The band gap, ionisation energy and electron affinity shown here for 6 films with (100) faces that contain sulfur were not measured but calculated, with r2SCAN+rVV10 as implemented in VASP. The calculations used structures that had previously been relaxed with PBEsol.

| crystal | crystal structure | film | band gap (eV) | ionisation energy (eV) | electron affinity (eV) |
|---|---|---|---|---|---|
| In2TeS(100) | Pmn2_1 | 6.3 Å | 0.36 | 5.140 | 4.78 |
| MgZn4S5(100) | I-4 | 12.8 Å | 2.09 | 6.287 | 4.20 |
| PbSnS2(100) | C2/m | 20.6 Å | 0.60 | 4.303 | 3.70 |
| Pb4TeSe2S(100) | I4/mmm | 12.3 Å | 0.90 | 4.366 | 3.47 |
| Mg4CdS5(100) | I-4m2 | 4.0 Å | 3.37 | 6.483 | 3.11 |
| Mg5TeS4(100) | I-4m2 | 6.2 Å | 2.32 | 5.197 | 2.88 |

In most cases, a larger band gap was accompanied by a higher ionisation energy. A comparison of PbSnS2(100) and In2TeS(100) gave a contrary result: PbSnS2(100) had a larger band gap (0.60 eV, against 0.36 eV for In2TeS(100)), but its ionisation energy was lower (4.303 eV, against 5.140 eV). The ionisation energy ranged from 4.303 eV for PbSnS2(100) to 6.483 eV for Mg4CdS5(100). Separating the 3 crystals that contain magnesium from the others gave a mean ionisation energy of 5.989 eV for the former and 4.603 eV for the latter.